The table below lists the change in volume per atom and substitution energy of 11 indium-doped crystals, all calculated with MACE-MPA-0 in MACE 0.3.16.

```
crystal	crystal structure	defect	change in volume (%)	substitution energy (eV)
Cu2ZnSnSe4	I-42m	In-doped, cell of 40 atoms	2.4	0.08
SiGeSnN4	Pm	In-doped, cell of 28 atoms	-3.1	0.95
GeSn3O8	Cmmm	In-doped, cell of 24 atoms	0.6	1.36
ZnGa2Te4	I-4	In-doped, cell of 35 atoms	1.2	0.04
GeSnTeS	R3m	In-doped, cell of 28 atoms	-0.3	0.04
HfSiO4	I4_1/amd	In-doped, cell of 36 atoms	0.8	7.95
Mg3ZnS4	P-6m2	In-doped, cell of 32 atoms	1.4	0.70
Si4Ge	Cm	In-doped, cell of 30 atoms	2.0	1.04
Y2Si2O7	C2/m	In-doped, cell of 44 atoms	-1.0	5.50
SnO2	Pbcn	In-doped, cell of 24 atoms	0.8	1.28
Ta6SiGe	Pm-3	In-doped, cell of 32 atoms	1.5	2.02
```

The substitution energy and the change in volume per atom show no clear relation to each other here. For change in volume per atom, In-doped Cu2ZnSnSe4 sits at the upper end of the table with 2.4 % and In-doped SiGeSnN4 at the lower end with -3.1 %.

Each defect carries no charge, and its energy assumes that atoms are exchanged with the pure elements.